**A table of crystals that contain lanthanum with their band gaps**

For 12 crystals that contain lanthanum, the table gives the band gaps. These are calculated values, obtained with PW91 in Quantum ESPRESSO 7.5. We did not relax the structures with the same method: that step had already been done with PBE. Unlike the other columns, the mean atomic mass needs no calculation of this kind, since the formula alone fixes it.

```
crystal    structure  band gap (eV)  mean atomic mass (u)
LaBi2           Cmce            0.0                185.62
BaLa3Sb3S      P-6m2            0.6                118.93
La2I3Br3         P-6            2.6                112.28
LaRe2SiC        Cmcm            0.0                110.29
La4Te3N2        Pnnm            0.7                107.38
La4S3N2         Pnnm            1.2                 75.54
La3NbO7         Cmcm            3.0                 56.51
LaIn2BO6         R32            0.6                 47.54
LaLuAl2O6      I-42m            4.0                 46.38
LaBO3         P2_1/m            4.2                 39.54
LaSc2BO6         R32            3.4                 33.56
LaScAl2O6      P-3m1            3.5                 33.38
```

Splitting the table in two, we find a mean band gap of 3.1 eV for the 6 crystals that contain oxygen and of 0.8 eV for the rest. As a rule of thumb, a larger band gap goes with a lower mean atomic mass in this table, with some exceptions. One exception: La2I3Br3 has a larger band gap than LaIn2BO6 (2.6 eV against 0.6 eV), while its mean atomic mass is higher (112.28 u against 47.54 u). A further exception is found for BaLa3Sb3S and LaRe2SiC. The band gap of BaLa3Sb3S is larger (0.6 eV against 0.0 eV), but its mean atomic mass of 118.93 u is higher than the 110.29 u of LaRe2SiC.